**Films that contain aluminium and their calculated electron affinity and ionisation energy**

The table below lists the electron affinity and ionisation energy of 9 films that contain aluminium. All values were calculated with PBE in VASP.

```
crystal           crystal structure                    film  electron affinity (eV)  ionisation energy (eV)
Al4C3(10-11)                   R-3m                   5.8 Å                    2.58                    4.27
ScAlN2(11-20)                     –  9 Å, Al at the surface                    2.81                    3.78
Al3In2Sb5(11-20)                R3m                   4.5 Å                    3.74                    5.01
AlGaInBSb4(010)                  Cm                  10.7 Å                    4.10                    4.68
AlIn3P4(010)                     Cm                  10.3 Å                    4.16                    5.33
AlInCu2O4(10-10)              P-3m1                  10.8 Å                    4.56                    4.95
AlGa2Sb3(100)                  Imm2                   6.6 Å                    4.58                    4.69
Al4GaP5(100)                    I-4                   8.7 Å                    4.84                    5.56
AlInO3(001)                    C2/m                  17.6 Å                    5.33                    6.28
```

In the electron affinity column, the top value is found for AlInO3(001) and the bottom value for Al4C3(10-11), 5.33 eV and 2.58 eV respectively. Crystals with a larger electron affinity tend to have a higher ionisation energy as well. Compare AlGa2Sb3(100) with Al3In2Sb5(11-20): although AlGa2Sb3(100) has the larger electron affinity, 4.58 eV as opposed to 3.74 eV, its ionisation energy (4.69 eV) is lower than that of Al3In2Sb5(11-20) (5.01 eV).